Maximum zone-centre phonon frequency without LO shift, minimum optical phonon frequency and effective hole mass were calculated for 12 crystals of three elements with PBEsol in GPAW 26.7.0 and are collected below.

| crystal | max. phonon at Γ, no LO shift (cm⁻¹) | min. optical phonon at Γ (cm⁻¹) | hole mass (mₑ) |
|---|---|---|---|
| NaLi3H4 (Pmmm) | 1134.8 | 179.1 | 0.61 |
| Si5SnC6 (P31m) | 860.4 | 186.7 | 0.66 |
| VGaC2 (R3m) | 801.7 | 153.6 | 0.88 |
| GeSiC2 (P-4m2) | 782.7 | 279.6 | 0.41 |
| LaLuO3 (P-3m1) | 539.8 | 59.5 | 5.78 |
| MgZnO2 (P3m1) | 534.7 | 128.3 | 0.81 |
| NbCu3S4 (P-43m) | 431.3 | 90.1 | 0.75 |
| Al2SbAs (R3m) | 356.5 | 56.7 | 0.19 |
| Mg2SbCl (R3m) | 279.2 | 59.0 | 0.23 |
| Ca3SbCl3 (Pm-3m) | 262.3 | 62.2 | 0.35 |
| CsPbF3 (cubic perovskite) | 161.2 | −71.4 | 0.32 |
| CsGeBr3 (cubic perovskite) | 82.4 | −36.9 | 0.03 |

Where the effective hole mass is larger, the maximum zone-centre phonon frequency without LO shift is mostly higher too. Exception: LaLuO3 has the larger effective hole mass (5.78 mₑ vs 0.61 mₑ for NaLi3H4), but its maximum zone-centre phonon frequency without LO shift is lower (539.8 cm⁻¹ vs 1134.8 cm⁻¹). One more deviation concerns NbCu3S4 and GeSiC2. Of the two, NbCu3S4 has the larger effective hole mass, 0.75 mₑ to 0.41 mₑ. Its maximum zone-centre phonon frequency without LO shift (431.3 cm⁻¹) is nevertheless lower than that of GeSiC2 (782.7 cm⁻¹). LaLuO3 has the largest effective hole mass in the table, 5.78 mₑ. CsGeBr3 has the smallest, 0.03 mₑ. Phonon table: frequencies listed as negative are imaginary. Any imaginary frequency means the structure is unstable in this form.